# Crystals that contain indium compared by minimum direct gaps

Below are minimum direct gaps of 9 crystals that contain indium. None of the values is measured. They were computed in FLEUR MaX-R8.1 with LDA. Before these calculations, each structure was relaxed with r2SCAN. The mean atomic mass column needs no calculation. The formula alone fixes it.

```
crystal            minimum direct gap (eV)  mean atomic mass (u)
Sc4InN5 (I4/m)                        1.38                    36
GaInO3 (R3c)                          1.73                    47
In2H2C (I-4m2)                        1.00                    49
Y2AlIn3N6 (Cm)                        0.54                    53
In2O3 (Ia-3)                          1.01                    56
AlIn5As2P4 (P3m1)                     0.24                    73
InBr3 (P6_3/m)                        2.02                    89
InTlSe2 (I4/mcm)                      0.53                   119
InPbI3 (Cmcm)                         1.84                   141
```

The largest minimum direct gap belongs to InBr3, at 2.02 eV. The smallest belongs to AlIn5As2P4, at 0.24 eV. There is no clear pattern between the minimum direct gap and the mean atomic mass in this data. Compare Y2AlIn3N6 and InTlSe2. Their minimum direct gaps are 0.54 eV and 0.53 eV, nearly equal. Their mean atomic masses are 53 u and 119 u, clearly apart.